A table of elastic constant C44, density of states near the Fermi level and elastic constant C33 for crystals of space group P4/mmm

We calculated the elastic constant C44, density of states near the Fermi level and elastic constant C33 of 7 crystals of space group P4/mmm with PBEsol, using Quantum ESPRESSO 7.5, and collect the results here.

```
crystal	C44 (GPa)	DOS within 0.2 eV of the Fermi level (states/eV per atom)	C33 (GPa)
TiTaC2	198.7	0.3	704
TaMoC2	167.6	0.4	744
Zr2TiTaN4	132.6	0.4	621
TaCu2Ir	84.6	0.9	239
CdCoO2	37.7	1.1	203
RbCu4S3	26.7	0.5	71
Hg2SeS	21.7	0.5	115
```

The elastic constant C44 is highest for TiTaC2, with 198.7 GPa, and lowest for Hg2SeS, with 21.7 GPa. If you sort the crystals by elastic constant C44, the elastic constant C33 mostly increases along with it, though a few crystals break the pattern. The trend does not hold for TiTaC2 and TaMoC2. With 198.7 GPa against 167.6 GPa, TiTaC2 has the higher elastic constant C44, and still its elastic constant C33, at 704 GPa, is lower than that of TaMoC2, at 744 GPa. The mean elastic constant C44 is 145.9 GPa for the 4 crystals that contain tantalum and 28.7 GPa for all others.